Unnamed-code calculations with PBE gave the net spin moment per atom, volume per atom and density of the 11 crystals that contain iridium tabulated below. With PBE, calculated volumes usually come out slightly large and densities correspondingly slightly low.

| crystal | net moment per atom (μB) | volume per atom (Å³) | density (g/cm³) |
|---|---|---|---|
| CoIr3C (P4/mmm) | 0.44 | 12.67 | 16.974 |
| NbCo3Ir3Mo (Pm) | 0.11 | 13.46 | 14.529 |
| CoIrRu2 (P3m1) | 0.41 | 13.38 | 14.065 |
| Ni3Ir (R-3m) | 0.59 | 12.15 | 12.583 |
| Ni3Cu3Ir2 (P2/m) | 0.24 | 12.44 | 12.537 |
| Ni3Cu3Ir2 (P2/c) | 0.24 | 12.46 | 12.511 |
| Mn2PdIr (P4/mmm) | 0.00 | 14.10 | 12.024 |
| TiAl2Ir (I4/mmm) | 0.33 | 14.78 | 8.259 |
| IrMo3O8 (R-3) | 0.38 | 10.34 | 8.136 |
| KGdIr2Se6 (P4/mmm) | 0.68 | 23.90 | 7.326 |
| Rb2IrF6 (P-3m1) | 0.11 | 17.72 | 4.968 |

The net spin moment per atom is largest for KGdIr2Se6 and smallest for Mn2PdIr, at 0.68 μB and 0.00 μB. The net spin moment per atom and the volume per atom show no clear relation in this table.